This table reports calculated volume per atom and maximum zone-centre phonon frequency without LO shift for 14 crystals that contain bismuth. The calculations used r2SCAN in VASP.

| crystal | volume per atom (Å³) | max. phonon at Γ, no LO shift (cm⁻¹) |
|---|---|---|
| PbBi (R-3m) | 33.94 | 65 |
| SnBi (rock salt) | 31.47 | 68 |
| GaBi (rock salt) | 26.11 | 108 |
| Ba3BiN (Pm-3m) | 34.07 | 109 |
| Mg2Bi (antifluorite) | 29.46 | 152 |
| BaPd2Bi2 (P4/mmm) | 27.80 | 161 |
| Ca3Ag3BiP2 (P-6) | 22.09 | 234 |
| AlGaBi2 (R3m) | 32.13 | 289 |
| AlGaBi2 (P3m1) | 32.41 | 290 |
| Li3Bi (Fm-3m) | 18.97 | 313 |
| Mg3BiAs2P (P-6m2) | 29.50 | 427 |
| CsBiF4 (R-3m) | 19.80 | 433 |
| BiO2 (C2/c) | 14.30 | 662 |
| BiSbO4 (Cmmm) | 14.27 | 716 |

With 716 cm⁻¹, BiSbO4 shows the highest maximum zone-centre phonon frequency without LO shift of the crystals listed, whereas PbBi shows the lowest maximum zone-centre phonon frequency without LO shift, 65 cm⁻¹. In most cases, the volume per atom is smaller where the maximum zone-centre phonon frequency without LO shift is higher. Comparing AlGaBi2 (P3m1) with GaBi gives a counterexample. The maximum zone-centre phonon frequency without LO shift of AlGaBi2 (P3m1) (290 cm⁻¹) exceeds that of GaBi (108 cm⁻¹), while the volume per atom of AlGaBi2 (P3m1) (32.41 Å³) is larger than that of GaBi (26.11 Å³).